### Calculated lattice parameter a and lattice parameter b for crystals of space group P2/m that contain nitrogen

Using GPAW 26.7.0 with PBEsol, we obtained the lattice parameter a and lattice parameter b of 10 crystals of space group P2/m that contain nitrogen, listed in the table below.

```
crystal    a (Å)   b (Å)
TiTa2NbN4  5.302  3.0656
YAl2InN4   5.344  3.1449
Nb7MoN8    5.354  3.0668
HfTa2NbN4  5.399  3.1151
ZrTa2NbN4  5.400  3.1185
Hf2TiN2    5.413  3.1400
ZrHf2TiN4  5.452  3.1574
YScIn2N4   5.590  3.3278
Y2ScAlN4   5.611  3.2393
YSc2InN4   5.613  3.2697
```

The lattice parameter a is largest for YSc2InN4 at 5.613 Å and smallest for TiTa2NbN4 at 5.302 Å. As the lattice parameter a grows, the lattice parameter b tends to grow with it, though not in every case. Compare HfTa2NbN4 and YAl2InN4: the lattice parameter a is 5.399 Å for HfTa2NbN4 and 5.344 Å for YAl2InN4, while the lattice parameter b is 3.1151 Å and 3.1449 Å. Against the tendency, the lattice parameter b of HfTa2NbN4 is smaller. Averaged over the 3 crystals that contain scandium, the lattice parameter a is 5.605 Å. The remaining crystals average 5.381 Å. Going down the group in the series TiTa2NbN4 5.302 Å, ZrTa2NbN4 5.400 Å, HfTa2NbN4 5.399 Å, the lattice parameter a changes direction along the way.